This table covers 10 crystals that contain gold. Listed are mean nearest-neighbour distance and formation energy, calculated at the PBE level with GPAW 26.7.0.

| crystal | mean nearest-neighbour distance (Å) | formation energy (eV/atom) |
|---|---|---|
| Cs2Au2I3Cl3 (Fmm2) | 2.79 | −0.9759 |
| Cs2Au2I5Br (Fmm2) | 2.95 | −0.8763 |
| Na6AgAuO2 (Fm-3m) | 2.51 | −0.7517 |
| Sc2AgAu (Heusler) | 2.96 | −0.5772 |
| AlAu (P2_1/m) | 2.62 | −0.4076 |
| TiAu4S4 (I-42m) | 2.45 | −0.2566 |
| Li2ZnCd4Au (R3m) | 2.83 | −0.1986 |
| Ag2AuSn (Pmm2) | 2.98 | −0.0625 |
| AuSbSe2 (P3m1) | 2.61 | 0.0098 |
| Zn4GaAuOs2 (R-3m) | 2.64 | 0.2560 |

Zn4GaAuOs2 has the highest formation energy, 0.2560 eV/atom, and Cs2Au2I3Cl3 the lowest, −0.9759 eV/atom. Mean nearest-neighbour distance does not follow formation energy in any clear way across this table.